Computed minimum direct gap, mean nearest-neighbour distance and effective electron mass of crystals of space group R3 that contain oxygen

For 10 crystals of space group R3 that contain oxygen, the minimum direct gap, mean nearest-neighbour distance and effective electron mass were computed at the PBEsol level with VASP 6.6.1. The values are given in the table.

```
crystal      minimum direct gap (eV)  mean nearest-neighbour distance (Å)  electron mass (mₑ)
KLiBi2O6                        0.33                                 2.15                 1.0
Fe2SnPbO6                       0.41                                 2.01                 1.0
In2CdGeO6                       1.17                                 1.99                 0.2
AlInSn2O6                       1.56                                 2.01                 1.3
Al2Ga5BiO12                     2.58                                 1.94                 0.5
Al4GaIn3O12                     2.66                                 1.92                 0.3
ZrZn2GeO6                       3.13                                 1.94                 0.3
Lu3GaO6                         3.74                                 2.07                 0.4
WSi3Pb3O12                      3.79                                 1.78                 3.5
Y2ScInO6                        3.94                                 2.12                 0.5
```

Among these crystals, the effective electron mass was largest for WSi3Pb3O12, with 3.5 mₑ, and smallest for In2CdGeO6, with 0.2 mₑ. Within this set of crystals, the mean nearest-neighbour distance showed no clear dependence on the effective electron mass.